### Crystals of space group P3m1: bulk modulus and mean nearest-neighbour distance

What follows is a table of bulk modulus and mean nearest-neighbour distance for 10 crystals of space group P3m1, computed with PET-OMAD-S in UPET. Keep in mind that the mean atomic mass is simply worked out from the formula.

| crystal | bulk modulus (GPa) | mean atomic mass (u) | mean nearest-neighbour distance (Å) |
|---|---|---|---|
| AlGaInN3 | 164 | 42.26 | 1.950 |
| YInN2 | 118 | 57.94 | 2.186 |
| Ta4NbWC6 | 309 | 89.38 | 2.205 |
| ZrNbWC3 | 282 | 67.33 | 2.220 |
| Al4Ga2P5N | 88 | 34.69 | 2.245 |
| AlGaInP3 | 74 | 50.74 | 2.386 |
| Zn2CdHgSe2S2 | 60 | 83.23 | 2.403 |
| AlGaInAs3 | 60 | 72.72 | 2.488 |
| Al2GaSbAs2 | 59 | 65.88 | 2.490 |
| K2GeSnSb2 | 23 | 85.51 | 3.036 |

By and large, the mean nearest-neighbour distance is smaller for crystals whose bulk modulus is higher. An exception shows up with Ta4NbWC6, whose bulk modulus of 309 GPa is higher than that of AlGaInN3 (164 GPa). Its mean nearest-neighbour distance, 2.205 Å, is nonetheless larger than the 1.950 Å of AlGaInN3. Of all entries, Ta4NbWC6 shows the highest bulk modulus, 309 GPa, and K2GeSnSb2 the lowest, 23 GPa.